# Calculated volume per atom and elastic constant C13 for crystals that contain aluminium

The table below lists 16 crystals that contain aluminium. For each crystal it gives the volume per atom and elastic constant C13. All values were calculated with PET-OMAD-S in UPET 0.3.1.

| crystal | structure | volume per atom (Å³) | C13 (GPa) |
|---|---|---|---|
| LiAlPBr | R3m | 23.497 | 8.7 |
| AlHgBiTe4 | I-4 | 33.891 | 18.6 |
| AlInCdSe4 | I-4 | 26.474 | 25.1 |
| AlSb | wurtzite | 29.118 | 28.9 |
| AlInTe3 | P6_3/mmc | 30.822 | 30.2 |
| GaAl3As4 | R3m | 22.860 | 34.2 |
| Al3InSb2As2 | P-4m2 | 27.252 | 40.8 |
| HfAl3 | I4/mmm | 16.945 | 49.4 |
| Al5As2PN2 | R3m | 16.877 | 61.6 |
| AlNiCu | P3m1 | 12.054 | 78.3 |
| Al2NiCu | R3m | 13.032 | 81.8 |
| Y6ScAlN8 | R-3m | 13.129 | 96.0 |
| Al3Ga2AsN4 | R3m | 12.693 | 107.8 |
| Y2AlGa2N5 | I-4m2 | 13.536 | 119.8 |
| Al7Cu3Ir2Ru2 | P4mm | 13.066 | 127.5 |
| TiAlC2 | R-3m | 9.771 | 179.0 |

A pattern appears when we sort by elastic constant C13. As the elastic constant C13 becomes higher, the volume per atom mostly becomes smaller. Some crystals may break the pattern. Not every crystal follows this trend. Compare AlInTe3 with LiAlPBr. AlInTe3 has the higher elastic constant C13 of the two, 30.2 GPa against 8.7 GPa. Yet its volume per atom is larger, 30.822 Å³ against 23.497 Å³. Take the 3 crystals that contain indium. Their volume per atom averages 28.183 Å³. The other crystals average 17.728 Å³.